Below are calculated values for 15 films with (001) faces that contain silicon. The table gives the surface energy, density of states near the Fermi level and work function, computed with PBEsol in VASP 6.6.1.

```
crystal         crystal structure    film  surface energy (J/m²)  DOS within 0.2 eV of the Fermi level (states/eV per atom)  work function (eV)
ZrTiSiGe(001)              P2_1/m  13.6 Å                   2.67                                                        0.7               2.887
ZrHfSi2(001)               P2_1/c  12.2 Å                   2.39                                                        0.6               3.246
Ti2WSi6(001)                 C222   6.5 Å                   2.21                                                        0.9               3.801
TiSi2(001)                   Fddd   6.4 Å                   2.15                                                        0.9               3.836
Ti2SiGe3(001)                P2/c   4.3 Å                   1.66                                                        0.7               3.946
TiNiSi(001)                  Pnma  10.4 Å                   2.92                                                        0.8               4.002
HfNi2Si(001)                 Pmma   6.0 Å                   2.67                                                        0.9               4.245
HfMoSi(001)                  Pnma  16.3 Å                   2.66                                                        0.5               4.340
WMoSi4(001)              I4_1/amd  15.6 Å                   2.72                                                        0.3               4.494
NbGaSi2(001)                 P2_1  15.0 Å                   0.95                                                        0.4               4.511
HfTiSi4(001)                 C2/m   6.4 Å                   1.79                                                        0.4               4.811
TiMoSi4(001)                 P2/c   8.9 Å                   2.09                                                        0.6               4.817
WMo2Si6(001)                 Immm  19.2 Å                   2.92                                                        0.3               4.884
W3Mo2Si10(001)               C2/m  14.8 Å                   2.45                                                        0.4               5.056
CoNiSi4(001)                 C2/m  19.3 Å                   2.02                                                        0.3               5.082
```

The work function is largest for CoNiSi4(001) (5.082 eV) and smallest for ZrTiSiGe(001) (2.887 eV). The density of states near the Fermi level and the work function tend to move in opposite directions. A higher density of states near the Fermi level usually comes with a smaller work function.

An exception to the trend: HfNi2Si(001) has a higher density of states near the Fermi level than ZrHfSi2(001) (0.9 states/eV per atom against 0.6 states/eV per atom), but a larger work function (4.245 eV against 3.246 eV). TiSi2(001) and ZrTiSiGe(001) also break the trend. TiSi2(001) has the higher density of states near the Fermi level (0.9 states/eV per atom against 0.7 states/eV per atom), but its work function is larger (3.836 eV against 2.887 eV). Of the crystals in the table, 5 contain molybdenum. They average 4.718 eV in work function. The remaining crystals average 4.037 eV.